Computed change in volume per atom, substitution energy and distance to the site's neighbours of selected point defects in crystals that contain gallium

This file covers 14 point defects in crystals that contain gallium. Their change in volume per atom, substitution energy and distance to the site's neighbours are results of calculations with SevenNet-0+D3(BJ) in SevenNet 0.13.0, not measured values.

```
crystal     crystal structure                                                                defect  change in volume (%)  substitution energy (eV)  mean distance to neighbours (Å)
GaAgSe2                 I-42d                                            Al-doped, cell of 40 atoms                 -0.09                    -0.600                            2.405
Ga4SbAs2P                P3m1                                            Se-doped, cell of 32 atoms                  1.01                    -0.423                            2.544
AlGaIn2N4                 I-4                                            Sn-doped, cell of 32 atoms                 -0.18                    -0.183                            2.115
Al4GaSb5                 Imm2                                            Cd-doped, cell of 30 atoms                  0.85                     0.178                            2.782
Al2Ga3As5                 R3m                                            Ti-doped, cell of 30 atoms                 -0.05                     0.303                            2.455
Al5GaAs6                 P3m1                                            Zn-doped, cell of 36 atoms                  0.17                     0.495                            2.467
Ga4As3P                   R3m  Ge-doped, −0.5% biaxial strain in the (0001) plane, cell of 32 atoms                 -0.10                     0.633                            2.452
GaP                  wurtzite                                            Ge-doped, cell of 36 atoms                 -0.17                     0.650                            2.368
GaInAs2                  Amm2                                            Hg-doped, cell of 32 atoms                  1.56                     0.961                            2.615
Ga2InP3                  P3m1                                            Cd-doped, cell of 24 atoms                  1.96                     1.040                            2.515
GaS                  P6_3/mmc                                             P-doped, cell of 32 atoms                  0.24                     1.479                            2.351
GaIn3TeSe3               P3m1                                            Bi-doped, cell of 32 atoms                  2.05                     1.721                            2.893
Al4GaP5                   R3m                                            Si-doped, cell of 30 atoms                  0.82                     1.724                            2.408
Ga6AsP5                    R3                                            Pb-doped, cell of 24 atoms                  3.69                     1.755                            2.649
```

Pb-doped Ga6AsP5 shows the largest change in volume per atom in the set, 3.69 %, while Sn-doped AlGaIn2N4 shows the smallest, -0.18 %. As a tendency, the change in volume per atom is larger for crystals whose distance to the site's neighbours is larger. Ge-doped Ga4As3P and P-doped GaS run against the tendency: with a distance to the site's neighbours of 2.452 Å against 2.351 Å, Ge-doped Ga4As3P has the larger distance to the site's neighbours, whereas its change in volume per atom, -0.10 % against 0.24 %, is smaller.